In this experiment 11 crystals that contain nickel were calculated with LDA in VASP 6.6.1, and their densities are set out below. Only the mean atomic mass is not a computed value. It is given by the formula of each crystal.

| crystal | mean atomic mass (u) | density (g/cm³) |
|---|---|---|
| Fe3NiAu4 (P2/m) | 126.76 | 15.2 |
| LiCdNi4Au2 (Pmmm) | 93.51 | 12.0 |
| Hf3Ni2Si3 (Cmcm) | 92.14 | 10.5 |
| NiRu2 (Immm) | 86.94 | 11.8 |
| TiNi2PtSi4 (Pm) | 59.08 | 7.4 |
| AlNiCu6 (R-3m) | 58.37 | 8.7 |
| Ni3RuSi3Ge (Pm) | 54.25 | 7.3 |
| Ni4N (Pm-3m) | 49.76 | 8.6 |
| Al3Ni4Ge (Im-3m) | 48.54 | 7.0 |
| Al4Ni3Cu (Cmmm) | 43.44 | 6.2 |
| Co3NiSi8 (Cmmm) | 38.35 | 5.1 |

- The density ranges from 5.1 g/cm³ for Co3NiSi8 to 15.2 g/cm³ for Fe3NiAu4.
- Sorting the table by density shows the mean atomic mass increasing for the most part.
- NiRu2 and Hf3Ni2Si3 do not fit the pattern. With 11.8 g/cm³, NiRu2 has a higher density than Hf3Ni2Si3 with 10.5 g/cm³, yet the mean atomic mass of NiRu2 (86.94 u) is lower than that of Hf3Ni2Si3 (92.14 u).
- Although its atoms are heavier, Hf3Ni2Si3 is the less dense of the two because they take up more room, with a volume per atom of 14.56 Å³ against 12.18 Å³ for NiRu2.

It is usual for LDA to give slightly smaller volumes than measurement, and correspondingly slightly higher densities.